I calculated the Fermi velocity and density of states at the Fermi level of 16 crystals of two elements with PBE, using GPAW 26.7.0, and the values are collected below. Before these calculations, the structures were relaxed with PBEsol.

```json
[
  {"crystal": "NiSi (Pmmn)", "mean Fermi velocity (×10⁵ m/s)": 5.870, "DOS at the Fermi level (states/eV per atom)": 0.271},
  {"crystal": "Al3In (I4/mmm)", "mean Fermi velocity (×10⁵ m/s)": 14.137, "DOS at the Fermi level (states/eV per atom)": 0.449},
  {"crystal": "CoSi (rock salt)", "mean Fermi velocity (×10⁵ m/s)": 4.684, "DOS at the Fermi level (states/eV per atom)": 0.648},
  {"crystal": "BaGe (Cmcm)", "mean Fermi velocity (×10⁵ m/s)": 3.344, "DOS at the Fermi level (states/eV per atom)": 0.347},
  {"crystal": "VCr2 (CdI2 type)", "mean Fermi velocity (×10⁵ m/s)": 3.621, "DOS at the Fermi level (states/eV per atom)": 1.071},
  {"crystal": "VFe2 (CdI2 type)", "mean Fermi velocity (×10⁵ m/s)": 2.717, "DOS at the Fermi level (states/eV per atom)": 1.342},
  {"crystal": "Al3Sb (I4/mmm)", "mean Fermi velocity (×10⁵ m/s)": 11.711, "DOS at the Fermi level (states/eV per atom)": 0.486},
  {"crystal": "Al3Cu (I4/mmm)", "mean Fermi velocity (×10⁵ m/s)": 12.756, "DOS at the Fermi level (states/eV per atom)": 0.343},
  {"crystal": "TaSi2 (P6/mmm)", "mean Fermi velocity (×10⁵ m/s)": 8.935, "DOS at the Fermi level (states/eV per atom)": 0.400},
  {"crystal": "Al3Sn (I4/mmm)", "mean Fermi velocity (×10⁵ m/s)": 13.020, "DOS at the Fermi level (states/eV per atom)": 0.412},
  {"crystal": "VMn2 (CdI2 type)", "mean Fermi velocity (×10⁵ m/s)": 3.282, "DOS at the Fermi level (states/eV per atom)": 1.180},
  {"crystal": "VCo2 (CdI2 type)", "mean Fermi velocity (×10⁵ m/s)": 2.656, "DOS at the Fermi level (states/eV per atom)": 1.343},
  {"crystal": "CoSi (P6_3/mmc)", "mean Fermi velocity (×10⁵ m/s)": 3.508, "DOS at the Fermi level (states/eV per atom)": 0.836},
  {"crystal": "NiSi (P6_3/mmc)", "mean Fermi velocity (×10⁵ m/s)": 7.127, "DOS at the Fermi level (states/eV per atom)": 0.460},
  {"crystal": "TaSi2 (fluorite)", "mean Fermi velocity (×10⁵ m/s)": 5.648, "DOS at the Fermi level (states/eV per atom)": 0.784},
  {"crystal": "InS (rock salt)", "mean Fermi velocity (×10⁵ m/s)": 7.452, "DOS at the Fermi level (states/eV per atom)": 0.527}
]
```

At the top of the range in density of states at the Fermi level is VCo2 with 1.343 states/eV per atom, at the bottom NiSi (Pmmn) with 0.271 states/eV per atom. Most crystals with a higher density of states at the Fermi level have a lower Fermi velocity. InS and BaGe go against this. InS has the higher density of states at the Fermi level of the two (0.527 states/eV per atom against 0.347 states/eV per atom), but its Fermi velocity of 7.452 ×10⁵ m/s is higher than the 3.344 ×10⁵ m/s of BaGe.